## Table of band gaps for crystals of space group P3m1

For 7 crystals of space group P3m1, the band gaps were calculated with optB88-vdW, using CP2K 2026.2, and are collected in the table below. The structures used here come from an earlier relaxation with PBEsol. Unlike the other columns, the mean atomic mass comes from the formula alone and was not calculated.

```
crystal	mean atomic mass (u)	band gap (eV)
AuPb2SbTe5	152.35	0.000
ZnCdSe2	83.93	0.652
SrAlGeH	47.06	0.683
ZrSi5C6	25.31	0.721
Si4SnC5	29.11	0.985
TiSi5C6	21.70	1.144
HfSi5C6	32.58	1.162
```

- On the whole, the mean atomic mass and the band gap move in opposite directions: where the mean atomic mass is higher, the band gap is mostly smaller.
- The trend does not hold for HfSi5C6 and ZrSi5C6. Although HfSi5C6 has the higher mean atomic mass, 32.58 u compared with 25.31 u, its band gap of 1.162 eV is larger than that of ZrSi5C6, 0.721 eV.
- The 4 crystals that contain carbon have a mean band gap of 1.003 eV. For the others, the mean is 0.445 eV.